## Table of surface energy and mean nearest-neighbour distance for films with (110) faces

This section reports the surface energy and mean nearest-neighbour distance of 11 films with (110) faces. The values were calculated with MACE 0.3.16, using MACE-MPA-0.

| crystal | crystal structure | film | surface energy (J/m²) | mean nearest-neighbour distance (Å) |
|---|---|---|---|---|
| AgAu(110) | P4/mmm | 6.2 Å | 0.8 | 2.92 |
| LuPtBi(110) | half-Heusler | 7.1 Å | 0.9 | 2.80 |
| Ti(110) | fcc | 8.6 Å | 1.9 | 2.78 |
| AlPt(110) | P4/mmm | 18.1 Å | 0.8 | 2.65 |
| LiGa2Ru(110) | Heusler | 6.4 Å | 0.9 | 2.57 |
| NbP(110) | I4_1md | 7.0 Å | 1.9 | 2.45 |
| InCuSe2(110) | I-42d | 6.2 Å | 0.3 | 2.44 |
| WMoN(110) | P2/m | 4.9 Å | 1.6 | 2.06 |
| TiCrCN(110) | P4/mmm | 8.3 Å | 1.3 | 2.00 |
| Ti3Pb2O8(110) | C2/m | 10.6 Å | 0.4 | 1.96 |
| SiO2(110) | C222_1 | 8.8 Å | 1.5 | 1.60 |

No clear relation between mean nearest-neighbour distance and surface energy is apparent in this table.